# Calculated density of states near the Fermi level, surface energy, mean nearest-neighbour distance and work function for films that contain niobium

Here we collect 16 films that contain niobium and list their density of states near the Fermi level, surface energy, mean nearest-neighbour distance and work function. All values were calculated with PBEsol, using VASP.

| crystal | crystal structure | film | DOS within 0.2 eV of the Fermi level (states/eV per atom) | surface energy (J/m²) | mean nearest-neighbour distance (Å) | work function (eV) |
|---|---|---|---|---|---|---|
| NbAs2(110) | I4/mmm | 12.0 Å | 0.50 | 1.0 | 2.6526 | 4.4 |
| NbVO4(100) | P-42_1m | 7.0 Å | 0.49 | 1.1 | 1.8850 | 5.2 |
| NbInNi2(110) | P4/mmm | 6.6 Å | 0.52 | 1.5 | 2.5410 | 4.4 |
| NbVN2(11-20) | P3m1 | 4.6 Å | 0.50 | 1.5 | 1.8830 | 3.7 |
| ZrNb(001) | P2_1/m | 22.6 Å | 1.38 | 1.8 | 2.8001 | 3.4 |
| Ta2NbC3(001) | Cmcm | 8.9 Å | 0.36 | 1.8 | 2.1262 | 3.6 |
| Ti3Nb(100) | I4/mmm | 5.9 Å | 1.68 | 1.9 | 2.6825 | 4.1 |
| NbWSi4(001) | I4_1/amd | 4.0 Å | 1.05 | 2.5 | 2.4881 | 4.4 |
| NbPdSi(001) | Pnma | 11.1 Å | 0.67 | 2.5 | 2.5008 | 4.3 |
| NbW2MoSi8(010) | Cmmm | 11.9 Å | 0.45 | 2.6 | 2.5457 | 4.5 |
| TiNbRu2(110) | P4/mmm | 6.5 Å | 0.79 | 2.6 | 2.6226 | 4.6 |
| TaNbP2(11-20) | P-6m2 | 6.6 Å | 0.59 | 2.7 | 2.4616 | 4.2 |
| HfNb2CN2(10-10) | P-3m1 | 5.5 Å | 0.48 | 2.7 | 2.0302 | 4.2 |
| TaNbC2(11-20) | P-6m2 | 6.0 Å | 0.44 | 2.7 | 2.1002 | 3.8 |
| TaNbN(11-20) | P3m1 | 4.7 Å | 0.76 | 2.9 | 2.0573 | 3.6 |
| NbCrC(100) | P4/nmm | 6.2 Å | 0.70 | 3.5 | 1.9979 | 4.0 |

Knowing the work function of a crystal here tells you little about its surface energy.